Below are the outward shift of the neighbours and maximum shift of a host atom of 17 zinc vacancies in crystals that contain sulfur. All values were calculated with PBEsol in VASP 6.6.1.

\begin{tabular}{lrrrr}
\hline
crystal & crystal structure & defect & mean outward shift of neighbours (Å) & max. shift of a host atom (Å) \\
\hline
MgZn3S4 & P3m1 & Zn vacancy (site 1 of 3), cell of 31 atoms & -0.01 & 0.1 \\
ZnCd3S4 & P-43m & Zn vacancy, cell of 31 atoms & -0.06 & 0.1 \\
Mg2Zn3SeS4 & R3m & Zn vacancy (site 3 of 3), cell of 39 atoms & 0.00 & 0.1 \\
MgZnS2 & P-4m2 & Zn vacancy, +1.5\% biaxial strain in the (001) plane, cell of 31 atoms & 0.06 & 0.1 \\
Cu2ZnSnS4 & I-4 & Zn vacancy, cell of 31 atoms & -0.09 & 0.1 \\
Mg3Zn4SeS6 & Cm & Zn vacancy (site 1 of 4), cell of 27 atoms & -0.03 & 0.1 \\
ZnS & P6\_3mc & Zn vacancy (site 3 of 4), cell of 47 atoms & -0.09 & 0.1 \\
Zn3Se2S & P3m1 & Zn vacancy (next to 1 S and 3 Se), cell of 23 atoms & -0.12 & 0.1 \\
Zn6Se5S & Cm & Zn vacancy (site 4 of 6), cell of 23 atoms & -0.13 & 0.1 \\
MgZnCdS3 & P3m1 & Zn vacancy, cell of 23 atoms & 0.07 & 0.1 \\
MgZn4SeS4 & R3m & Zn vacancy (site 1 of 4), cell of 29 atoms & -0.17 & 0.2 \\
Zn4Te3S & P-43m & Zn vacancy, cell of 31 atoms & -0.15 & 0.2 \\
Zn3SeS2 & R3m & Zn vacancy (site 5 of 6), cell of 35 atoms & -0.08 & 0.2 \\
Zn3Cd3Se2S4 & P3m1 & Zn vacancy (site 3 of 3), cell of 35 atoms & -0.11 & 0.2 \\
Zn3Cd2S5 & R3m & Zn vacancy (site 3 of 3), cell of 29 atoms & -0.03 & 0.3 \\
Zn3CdHgS5 & R3m & Zn vacancy (site 1 of 3), cell of 29 atoms & -0.04 & 0.3 \\
MgZn5Te2S4 & P3m1 & Zn vacancy (site 5 of 5), cell of 35 atoms & 0.02 & 0.3 \\
\hline
\end{tabular}

No clear relation between maximum shift of a host atom and outward shift of the neighbours showed up in this table. At the top of the range in outward shift of the neighbours stood the Zn vacancy in MgZnCdS3 with 0.07 Å, and at the bottom the Zn vacancy in MgZn4SeS4 with -0.17 Å.